Elastic constant C44, minimum optical phonon frequency and lattice parameter a of crystals with the half-Heusler structure

All values in the table are calculated. They cover the elastic constant C44, minimum optical phonon frequency and lattice parameter a of 9 crystals with the half-Heusler structure and come from PBEsol runs in Quantum ESPRESSO.

```
crystal,C44 (GPa),min. optical phonon at Γ (cm⁻¹),a (Å)
LiAlC,120.6,537,4.8893
ZrNF,36.3,256,5.1502
TiIrAs,80.6,205,5.8779
ScRhSe,46.1,165,6.0041
TiGaAu,69.4,182,6.0181
TiInAu,56.5,168,6.2523
MgPdSb,35.8,152,6.2656
LiZnSb,36.1,156,6.2815
BaSrGe,7.8,96,7.7628
```

LiAlC has the highest elastic constant C44 in the table (120.6 GPa), and BaSrGe the lowest elastic constant C44 (7.8 GPa). On the whole, the elastic constant C44 is higher where the minimum optical phonon frequency is higher. One exception is ZrNF, whose minimum optical phonon frequency of 256 cm⁻¹ is higher than the 182 cm⁻¹ of TiGaAu, whilst its elastic constant C44, 36.3 GPa, is lower than 69.4 GPa.